The following table gives calculated values for 10 crystals that contain yttrium: the effective electron mass and band gap, obtained with PBE in Quantum ESPRESSO. Before these calculations, the structures had been relaxed with PBEsol. The mean atomic mass is not a result of the calculations. It follows directly from the chemical formula.

| crystal | structure | mean atomic mass (u) | electron mass (mₑ) | band gap (eV) |
|---|---|---|---|---|
| YF3 | ReO3 type | 36 | 0.66 | 7.314 |
| YPO4 | I4_1/amd | 31 | 1.51 | 6.069 |
| YAlO3 | R32 | 33 | 0.51 | 4.267 |
| YNbO4 | P4/nbm | 41 | 3.61 | 3.656 |
| YScAlInO6 | R3 | 37 | 0.46 | 3.513 |
| YNbO4 | P-1 | 41 | 1.67 | 3.301 |
| YAlGaInO6 | R3 | 40 | 0.34 | 2.888 |
| YGaN2 | P3m1 | 47 | 0.15 | 1.018 |
| Y5InN6 | C2/m | 54 | 0.26 | 0.646 |
| Y3Sc2InN6 | P2/m | 46 | 0.26 | 0.573 |

Crystals with a larger effective electron mass tend to have a larger band gap as well, though not without exception. Compare YNbO4 (P4/nbm) with YF3: the effective electron mass is larger for YNbO4 (P4/nbm) (3.61 mₑ) than for YF3 (0.66 mₑ), while the band gap of YNbO4 (P4/nbm) (3.656 eV) is smaller than that of YF3 (7.314 eV). This is an exception to the tendency. The effective electron mass ranges from 0.15 mₑ for YGaN2 to 3.61 mₑ for YNbO4 (P4/nbm). The calculations say nothing about whether all of these crystals can be made. Some of them have so far only been described on paper.